### Minimum optical phonon frequency and bulk modulus of crystals of space group I-4 that contain germanium

The values in the following table, the minimum optical phonon frequency and bulk modulus of 18 crystals of space group I-4 that contain germanium, were obtained from PET-OMat-S calculations in UPET 0.3.1.

| crystal | min. optical phonon at Γ (cm⁻¹) | bulk modulus (GPa) |
|---|---|---|
| ZrGe5Pb4 | 24 | 39.2 |
| HfGe5Pb4 | 29 | 39.7 |
| Cd2GePbAs4 | 36 | 44.7 |
| MgCu2GeTe4 | 51 | 45.0 |
| ZnCu2GeSe4 | 60 | 60.8 |
| Zn2GeSnAs4 | 63 | 54.4 |
| Hf5GeN8 | 70 | 108.7 |
| CdCuGe2P4 | 77 | 71.5 |
| GeSn5N8 | 79 | 90.0 |
| ZrSi4GeN8 | 85 | 205.0 |
| Be2GeSnAs4 | 86 | 62.5 |
| Si4Ge5Sn | 92 | 65.3 |
| Ge5SnN8 | 107 | 163.8 |
| Si4GePbN8 | 121 | 203.2 |
| TiSi4GeN8 | 142 | 219.0 |
| Si9Ge | 153 | 84.5 |
| ZnBeGe2N4 | 191 | 172.8 |
| Si4GeC5 | 275 | 197.3 |

On the whole, the minimum optical phonon frequency is higher where the bulk modulus is higher, although the rule is not strict. ZrSi4GeN8 and Si9Ge provide a counterexample. The bulk modulus of ZrSi4GeN8 is higher (205.0 GPa against 84.5 GPa), but the minimum optical phonon frequency of ZrSi4GeN8 is lower (85 cm⁻¹ against 153 cm⁻¹).

The comparison of Hf5GeN8 and Be2GeSnAs4 gives one more exception, because Hf5GeN8 has the higher bulk modulus (108.7 GPa against 62.5 GPa) and still a minimum optical phonon frequency that is lower, namely 70 cm⁻¹ for Hf5GeN8 compared with 86 cm⁻¹ for Be2GeSnAs4. Among the crystals, 7 contain nitrogen. Their bulk modulus averages 166.1 GPa, while that of the others averages 69.5 GPa.